## Crystals that contain calcium: calculated longitudinal speed of sound, formation energy and shear modulus

Here we look at 14 crystals that contain calcium. Their longitudinal speed of sound, formation energy and shear modulus, given in the table, come from calculations with PET-OMat-S+D3(BJ) carried out in UPET.

| crystal | structure | longitudinal speed of sound (km/s) | formation energy (eV/atom) | shear modulus (GPa) |
|---|---|---|---|---|
| Cs2Ca2BrCl5 | I4/mmm | 3.757 | -2.5336 | 14 |
| Cs2Ca2Br5Cl | I4/mmm | 3.285 | -2.3200 | 13 |
| Ca2Mg4Se3S3 | P2/c | 6.052 | -1.6766 | 46 |
| CaYScTe2Se2 | P2/m | 4.023 | -1.6351 | 28 |
| CaSc2Te2Se2 | P2/m | 4.181 | -1.5647 | 28 |
| CaMg2Se3 | P-3m1 | 5.347 | -1.5463 | 43 |
| BaCa2AsP | P4mm | 3.591 | -1.0021 | 8 |
| CaLiSb | P4/nmm | 4.547 | -0.9753 | 31 |
| CaH2 | fluorite | 7.496 | -0.6287 | 38 |
| CaLiH3 | cubic perovskite | 8.459 | -0.5900 | 61 |
| Sr2CaGa3Sn3H3 | R3 | 4.098 | -0.4871 | 32 |
| Cs5SrCaP3 | I-4m2 | 3.029 | -0.4761 | 11 |
| Sr2CaGa3Si3H3 | R3 | 5.450 | -0.4578 | 47 |
| SrCa2MgSi2 | Pmc2_1 | 5.239 | -0.4107 | 27 |

The longitudinal speed of sound ranges from 3.029 km/s for Cs5SrCaP3 up to 8.459 km/s for CaLiH3. There is a general tendency for the shear modulus to be higher in crystals whose longitudinal speed of sound is higher, even if not every pair follows it. A case that runs against it is SrCa2MgSi2, whose longitudinal speed of sound of 5.239 km/s exceeds the 4.098 km/s of Sr2CaGa3Sn3H3, while its shear modulus of 27 GPa is lower than the value for Sr2CaGa3Sn3H3, 32 GPa. Among the crystals, 4 contain hydrogen. Their mean longitudinal speed of sound is 6.376 km/s, against 4.305 km/s for the others.